I ran optB88-vdW calculations in SIESTA 5.4.2 for 6 sheets that contain selenium, and the table collects the resulting effective hole mass and effective electron mass. Before these calculations, the structures had been relaxed with a different method, PBE+D3(BJ).

\begin{tabular}{lrrr}
\hline
crystal & form & hole mass (mₑ) & electron mass (mₑ) \\
\hline
W3MoSe2S6 & single layer & 0.5 & 0.481 \\
WSeS & 4 layers & 0.6 & 0.578 \\
GaInSe2 & 4 layers & 1.3 & 0.151 \\
Bi3SbTe5Se & 2 layers & 0.3 & 0.103 \\
MoSeS & single layer & 0.7 & 0.577 \\
Cu2WSe2S2 & 2 layers & 0.6 & 1.329 \\
\hline
\end{tabular}

I could not see any consistent connection between the effective electron masses and the effective hole masses in this set. Of all the entries, GaInSe2 comes out with the largest effective hole mass (1.3 mₑ) and Bi3SbTe5Se with the smallest (0.3 mₑ).